### Band gap and ionisation energy, computed for films that contain oxygen

Listed are 12 films that contain oxygen. For each, band gap and ionisation energy were calculated with PBE+D3, using SIESTA 5.4.2. The calculations use structures previously relaxed with PBEsol.

| crystal | crystal structure | film | band gap (eV) | ionisation energy (eV) |
|---|---|---|---|---|
| CdO(100) | P4_2/mnm | 6.1 Å | 0.64 | 5.297 |
| MgZn2CdO4(11-20) | P3m1 | 5.0 Å | 1.76 | 5.503 |
| ZnSnO3(0001) | R-3 | 4.7 Å | 2.78 | 6.555 |
| Ga2O3(100) | C2/m | 17.9 Å | 2.20 | 6.983 |
| MgO(001) | rock salt | 12.6 Å | 4.05 | 5.065 |
| LaAlO3(11-20) | R-3c | 10.7 Å | 3.75 | 6.166 |
| AlGaO3(11-20) | R3c | 7.3 Å | 2.26 | 6.990 |
| LaBO3(010) | Pnma | 10.2 Å | 3.85 | 6.178 |
| ZnHgO2(11-20) | P3m1 | 10.0 Å | 0.78 | 5.863 |
| NaLaO2(11-20) | R-3m | 7.3 Å | 2.86 | 3.443 |
| Sr2Ca2Bi2O(100) | Imm2 | 4.8 Å | 1.09 | 1.969 |
| SiGeO4(001) | P-42_1m | 11.2 Å | 0.83 | 6.271 |

There is no evident relation between band gap and ionisation energy among these crystals.